# Crystals of space group Pmmm: formation energy and maximum atomic spin moment

For 7 crystals of space group Pmmm we calculated the formation energy and maximum atomic spin moment with PBEsol in VASP 6.6.1, and the table collects those values.

```
crystal,formation energy (eV/atom),max. spin moment of an atom (μB)
MnCrB4,-0.34,1.86
Fe6Co5Pd,0.02,2.76
Co3Cu,0.11,1.61
ErZrC4,0.10,2.36
Co3Pd,0.06,1.76
InFe3Ir4,0.13,3.05
CoNiPdPt,-0.01,1.91
```

Among these crystals, InFe3Ir4 has the highest formation energy, 0.13 eV/atom, while MnCrB4 has the lowest, -0.34 eV/atom. If you try to match formation energy against maximum atomic spin moment, nothing systematic comes out here.